For 13 crystals of space group P3m1, the table lists densities of states near the Fermi level as calculated at the RPBE level in GPAW. All structures used here had first been relaxed with PBEsol. The mean atomic mass column comes from the formula alone, not from the calculations.

<table>
<tr><th>crystal</th><th>DOS within 0.2 eV of the Fermi level (states/eV per atom)</th><th>mean atomic mass (u)</th></tr>
<tr><td>TiVC</td><td>1.100</td><td>36.9</td></tr>
<tr><td>TaSi3C4</td><td>0.294</td><td>39.2</td></tr>
<tr><td>Si4Ge2SnC3</td><td>0.138</td><td>41.2</td></tr>
<tr><td>Ga3AsPN</td><td>0.087</td><td>54.8</td></tr>
<tr><td>SnGeSiC</td><td>0.054</td><td>57.9</td></tr>
<tr><td>TiWC</td><td>0.316</td><td>81.2</td></tr>
<tr><td>Nb2CoCuSn2</td><td>0.799</td><td>91.0</td></tr>
<tr><td>TiSnPbC</td><td>0.718</td><td>96.4</td></tr>
<tr><td>CoCuAgBi</td><td>0.784</td><td>109.8</td></tr>
<tr><td>AuBiS2</td><td>0.264</td><td>117.5</td></tr>
<tr><td>AuBiSe2</td><td>0.259</td><td>141.0</td></tr>
<tr><td>RuRe</td><td>0.761</td><td>143.6</td></tr>
<tr><td>AuBiTe2</td><td>0.275</td><td>165.3</td></tr>
</table>

- At the top end of density of states near the Fermi level is TiVC with 1.100 states/eV per atom. At the bottom end is SnGeSiC with 0.054 states/eV per atom.
- There is no evident tendency linking mean atomic mass and density of states near the Fermi level among these entries.
- Mean density of states near the Fermi level: 0.162 states/eV per atom for the 3 crystals that contain silicon, 0.536 states/eV per atom for the rest.